# Crystals that contain nickel: degree of spin polarisation near the Fermi level and net spin moment per atom

Calculations with PBEsol in VASP supply the degree of spin polarisation near the Fermi level and net spin moment per atom of 9 crystals that contain nickel, which the following table sets side by side. All calculations start from crystal structures that PBE has already relaxed.

```
crystal,degree of spin polarisation (%),net moment per atom (μB)
Fe3CoNi2 (Pmmm),59.6,1.77
Fe4Ni3Pt (Cmmm),47.1,1.62
MnFeCo3Ni3 (P4mm),26.4,1.52
MnFeCo2Ni4 (Pmm2),30.1,1.41
CoNiPt2 (Pmmm),55.4,0.84
CoNi6Pt (P4/mmm),72.5,0.75
MnAl2Ni (P4/mmm),22.2,0.54
CoNiCu2 (Pmm2),54.9,0.48
Ni3Sb (R-3m),58.0,0.20
```

The highest degree of spin polarisation near the Fermi level belongs to CoNi6Pt (72.5 %) and the lowest to MnAl2Ni (22.2 %). The net spin moment per atom and the degree of spin polarisation near the Fermi level show no clear relation in this table. Among the crystals, 3 contain manganese. Their mean degree of spin polarisation near the Fermi level is 26.2 %, against 57.9 % for all the others.